The table below gives the defect formation energy and outward shift of the neighbours for 9 point defects in crystals that contain germanium. All numbers come from PBE calculations run in GPAW.

```
crystal,crystal structure,defect,defect formation energy (eV),mean outward shift of neighbours (Å)
BeGeAsP,Pm,"P vacancy (next to 3 Be and 1 Ge), cell of 31 atoms",1.897,0.26
NiRuGe4,R-3m,"Ni vacancy, cell of 23 atoms",1.399,0.00
SiGe7,Cm,"Ge vacancy (site 6 of 7), cell of 31 atoms",2.166,-0.15
SiGe,Pm,"Si-on-Ge antisite (site 1 of 4), cell of 32 atoms",-0.056,-0.04
Si11Ge5,Pm,"Ge vacancy (site 2 of 5), cell of 31 atoms",2.485,-0.11
Ge2SeS,–,"Ge vacancy (next to 2 S and 1 Se), sheet, cell of 31 atoms",1.068,0.32
Si3Ge,R-3m,"Ge vacancy, cell of 31 atoms",3.177,-0.14
NaAlGe,P4/nmm,"Ge-on-Al antisite, cell of 24 atoms",0.628,0.04
Li2Be2GeS,P4mm,"Ge vacancy, cell of 23 atoms",2.614,-0.18
```

Crystals with a higher defect formation energy tend to have a smaller outward shift of the neighbours. This is a general trend and not a strict rule. The trend does not hold for the P vacancy in BeGeAsP and the Si-on-Ge antisite in SiGe. The P vacancy in BeGeAsP has a defect formation energy of 1.897 eV, while the Si-on-Ge antisite in SiGe has -0.056 eV. However, the P vacancy in BeGeAsP has an outward shift of the neighbours of 0.26 Å, which is larger than the -0.04 Å of the Si-on-Ge antisite in SiGe. The highest defect formation energy in the table belongs to the Ge vacancy in Si3Ge (3.177 eV). The lowest defect formation energy belongs to the Si-on-Ge antisite in SiGe (-0.056 eV).

All defects here carry no charge. The energies refer to atoms exchanged with the pure elements.